Table of minimum direct gaps for crystals that contain oxygen

The table below gives the minimum direct gaps of 13 crystals that contain oxygen, calculated with HSE03 in VASP. Before these calculations, the crystal structures were relaxed with PBEsol. The mean atomic mass is not a calculated result but follows from the formula.

```
crystal           structure  minimum direct gap (eV)  mean atomic mass (u)
AlGaIn2O6                R3                    3.751                 42.23
SnPbO3                 P4mm                    3.560                 74.78
ZnSiO3                   Cm                    2.496                 28.29
MgSc4P4O              P-43m                    0.486                 34.40
SiGeN2O                P2_1                    5.075                 28.95
YNbO4                 P-4m2                    3.140                 40.97
NbO2                 I4_1/a                    1.183                 41.63
ZrTiO4                   C2                    4.910                 33.85
TiO2                 P3_221                    4.801                 26.62
AlAgO2             P6_3/mmc                    3.956                 41.71
SrO               rock salt                    4.595                 51.81
LiNbO3                 R-3c                    3.606                 29.57
PbZrO3     cubic perovskite                    3.295                 69.28
```

In this table the mean atomic mass and the minimum direct gap show no clear relation.